Crystals of space group R3m: calculated minimum direct gap and maximum zone-centre phonon frequency without LO shift

The following table reports calculated values of the minimum direct gap and maximum zone-centre phonon frequency without LO shift for 13 crystals of space group R3m, obtained at the r2SCAN level in the unnamed code.

```json
[
  {"crystal": "V2MnCoBi2", "minimum direct gap (eV)": 0.46, "max. phonon at Γ, no LO shift (cm⁻¹)": 300.44},
  {"crystal": "MgGeN2", "minimum direct gap (eV)": 0.65, "max. phonon at Γ, no LO shift (cm⁻¹)": 841.17},
  {"crystal": "AlBAs2", "minimum direct gap (eV)": 0.87, "max. phonon at Γ, no LO shift (cm⁻¹)": 636.74},
  {"crystal": "Al3GaSb4", "minimum direct gap (eV)": 0.95, "max. phonon at Γ, no LO shift (cm⁻¹)": 329.31},
  {"crystal": "Rb4CdAsP", "minimum direct gap (eV)": 1.03, "max. phonon at Γ, no LO shift (cm⁻¹)": 331.19},
  {"crystal": "ZnCdSe2", "minimum direct gap (eV)": 1.20, "max. phonon at Γ, no LO shift (cm⁻¹)": 227.32},
  {"crystal": "GaInCdO4", "minimum direct gap (eV)": 1.23, "max. phonon at Γ, no LO shift (cm⁻¹)": 623.69},
  {"crystal": "In2O3", "minimum direct gap (eV)": 1.51, "max. phonon at Γ, no LO shift (cm⁻¹)": 612.06},
  {"crystal": "ZnPbTeSe", "minimum direct gap (eV)": 1.61, "max. phonon at Γ, no LO shift (cm⁻¹)": 185.19},
  {"crystal": "Mg5Te2S3", "minimum direct gap (eV)": 1.97, "max. phonon at Γ, no LO shift (cm⁻¹)": 396.32},
  {"crystal": "ScAgS2", "minimum direct gap (eV)": 2.28, "max. phonon at Γ, no LO shift (cm⁻¹)": 367.10},
  {"crystal": "MgGaInO4", "minimum direct gap (eV)": 2.89, "max. phonon at Γ, no LO shift (cm⁻¹)": 669.00},
  {"crystal": "ScAlSb2O6", "minimum direct gap (eV)": 3.77, "max. phonon at Γ, no LO shift (cm⁻¹)": 760.45}
]
```

Across the table, the minimum direct gap and the maximum zone-centre phonon frequency without LO shift appear largely unrelated.

It should be kept in mind that such calculations cannot establish whether every one of these crystals can actually be made, and some are known only on paper.